### Films with (111) faces: density of states near the Fermi level and work function

The table covers 15 films with (111) faces. Each row gives the density of states near the Fermi level and work function as calculated with PBEsol in VASP 6.6.1. The crystal structures were relaxed with PBE beforehand, and these calculations use those geometries.

| crystal | crystal structure | film | DOS within 0.2 eV of the Fermi level (states/eV per atom) | work function (eV) |
|---|---|---|---|---|
| Ag(111) | fcc | 12.0 Å | 0.291 | 4.62 |
| Ga2Au(111) | antifluorite | 14.3 Å | 0.397 | 4.30 |
| Mg2AgAu(111) | – | 7 Å, Mg at the surface | 0.401 | 4.06 |
| TiBe3B2(111) | – | 11 Å, Ti at the surface | 0.407 | 3.89 |
| Co2CuSi3(111) | – | 12 Å, Cu at the surface | 0.454 | 4.54 |
| Zr2Cd3Ir3(111) | – | 9 Å, Cd at the surface | 0.529 | 4.27 |
| Zr2Al3Ir3(111) | – | 9 Å, Al at the surface | 0.540 | 4.01 |
| NbIr3(111) | – | 9 Å, Ir at the surface | 0.839 | 5.32 |
| Fe(111) | bcc | 7.4 Å | 1.090 | 3.95 |
| Ta(111) | – | 10 Å, Ta at the surface | 1.159 | 3.91 |
| Fe3Pt(111) | Cu3Au type | 8.6 Å | 1.219 | 4.92 |
| Co(111) | fcc | 6.1 Å | 1.328 | 5.08 |
| Fe3Pd(111) | Cu3Au type | 4.3 Å | 1.425 | 4.74 |
| Ti2Ta9(111) | – | 10 Å, Ti at the surface | 1.433 | 3.42 |
| Ni3Pt(111) | – | 8 Å, Pt at the surface | 1.751 | 5.31 |

The density of states near the Fermi level ranges from 0.291 states/eV per atom for Ag(111) up to 1.751 states/eV per atom for Ni3Pt(111). Sorting by work function does not put the density of states near the Fermi level in any recognizable order. For the 3 crystals that contain iron, the mean density of states near the Fermi level comes to 1.245 states/eV per atom, compared with 0.794 states/eV per atom for all other entries.